Using MACE 0.3.16 with MACE-MPA-0, we calculated the surface energy and mean nearest-neighbour distance of 12 films with (110) faces. The table summarizes the values.

| crystal | crystal structure | film | surface energy (J/m²) | mean nearest-neighbour distance (Å) |
|---|---|---|---|---|
| HfN(110) | rock salt | 9.6 Å | 2.38 | 2.194 |
| GdYN2(110) | P4/mmm | 4.9 Å | 0.90 | 2.248 |
| CoSi2(110) | fluorite | 9.4 Å | 1.61 | 2.303 |
| GaP(110) | zinc blende | 9.6 Å | 0.75 | 2.354 |
| MnGaCo2(110) | Heusler | 8.1 Å | 1.98 | 2.455 |
| MnNiSb(110) | half-Heusler | 8.4 Å | 1.09 | 2.511 |
| Al2CoAg(110) | P4/mmm | 6.0 Å | 1.34 | 2.521 |
| Al5NiAg2(110) | Pmm2 | 11.6 Å | 0.64 | 2.612 |
| TiZn(110) | CsCl type | 4.4 Å | 1.46 | 2.671 |
| CuPt3(110) | Pmmm | 9.0 Å | 1.50 | 2.702 |
| Mo(110) | bcc | 20.1 Å | 2.76 | 2.704 |
| Ta(110) | bcc | 11.7 Å | 2.21 | 2.827 |

In this table, the mean nearest-neighbour distance and the surface energy show no clear relation to each other.